For 9 crystals that contain aluminium, the volume per atom, shear modulus and elastic constant C13 were calculated with PET-OMat-S, using UPET, and are collected in the table below.

\begin{tabular}{lrrrr}
\hline
crystal & structure & volume per atom (Å³) & shear modulus (GPa) & C13 (GPa) \\
\hline
Al2Ga2SbAs3 & R3m & 25.2 & 35.1 & 28 \\
Al2Ga3Sb2P3 & R3m & 24.4 & 33.8 & 33 \\
AlGaAuP3 & P3m1 & 21.1 & 28.3 & 52 \\
Al7Cd & P4/mmm & 17.4 & 18.5 & 54 \\
MnAl2ReGe2 & P-4m2 & 16.0 & 56.0 & 82 \\
Al6CuRu & P-6m2 & 15.5 & 27.1 & 52 \\
Al2Cu5Rh & R-3m & 12.7 & 31.9 & 83 \\
Ta5AlC6 & P-3m1 & 11.0 & 165.2 & 181 \\
TiAlN2 & P4/mmm & 9.2 & 155.2 & 124 \\
\hline
\end{tabular}

Of the crystals in the table, Al2Ga2SbAs3 has the largest volume per atom (25.2 Å³) and TiAlN2 has the smallest volume per atom (9.2 Å³). There is a general trend in the table. When the elastic constant C13 is higher, the volume per atom is in most cases smaller. An exception can be seen in Al7Cd and Al6CuRu. With an elastic constant C13 of 54 GPa against 52 GPa, Al7Cd has the higher elastic constant C13, and still its volume per atom is larger: 17.4 Å³ against 15.5 Å³ for Al6CuRu. Averaged over the 3 crystals that contain gallium, the volume per atom comes to 23.6 Å³, compared with 13.6 Å³ for the rest.